Crystals that contain titanium: minimum direct gap and effective hole mass

This table gives calculated values of the minimum direct gap and effective hole mass for 12 crystals that contain titanium. The calculations used r2SCAN as implemented in VASP. All structures used here had previously been relaxed with PBEsol. The mean atomic mass follows from the formula alone and does not come from the calculations.

```
crystal	structure	minimum direct gap (eV)	mean atomic mass (u)	hole mass (mₑ)
Cs2TiCu2Se4	P4_2/mcm	1.82	84.1	0.97
ZrTiSnPbO6	Imm2	2.47	56.1	0.59
SrTiSnPbO6	Pmmm	3.22	55.7	0.61
TiSn3S8	R-3m	0.82	55.0	0.85
Ba3ZrTi2O9	P-3m1	2.77	49.5	1.22
BaSrTiSnO6	F-43m	3.56	48.8	1.10
BaTi2SnO6	Amm2	2.22	44.8	2.16
ZrHfTi2O8	I-4	3.76	41.1	1.71
Sr3ZrTi2O9	P-3m1	2.91	39.6	1.19
BaCaTi2O6	Amm2	2.90	36.9	1.24
ZrTiO4	Cmmm	2.68	33.8	1.93
TiSi3C4	P3m1	1.33	22.5	0.64
```

- The minimum direct gap ranges from 0.82 eV for TiSn3S8 to 3.76 eV for ZrHfTi2O8.
- There is no obvious connection here between the effective hole mass and the minimum direct gap.
- Of the crystals listed, 9 contain oxygen. Their mean minimum direct gap is 2.94 eV, while that of the others is 1.32 eV.

Some of the crystals considered here exist only on paper, and calculations like these do not show whether all of them can be made.